Below are the electron affinity, band gap and ionisation energy for 6 films with (11-20) faces. I computed every value with PBEsol+D3(BJ) in PySCF 2.15.1. Before these runs, the structures were relaxed with PBEsol.

| crystal | crystal structure | film | electron affinity (eV) | band gap (eV) | ionisation energy (eV) |
|---|---|---|---|---|---|
| Al2AsP(11-20) | R3m | 13.8 Å | 4.612 | 0.789 | 5.40 |
| Al2In3As2P3(11-20) | R3m | 8.2 Å | 4.167 | 1.243 | 5.41 |
| Al3In2P5(11-20) | R3m | 4.0 Å | 3.821 | 2.033 | 5.85 |
| Cd2AsCl(11-20) | P3m1 | 4.4 Å | 3.720 | 1.796 | 5.52 |
| HgPbTeS(11-20) | R3m | 9.6 Å | 3.687 | 1.283 | 4.97 |
| HgCdTe2(11-20) | P3m1 | 4.6 Å | 3.127 | 2.207 | 5.33 |

The band gap and the electron affinity tend to move in opposite directions in this table, although a few rows break the pattern. Compare Al3In2P5(11-20) and HgPbTeS(11-20). The band gap of Al3In2P5(11-20) is larger (2.033 eV against 1.283 eV), and still its electron affinity is larger (3.821 eV against 3.687 eV).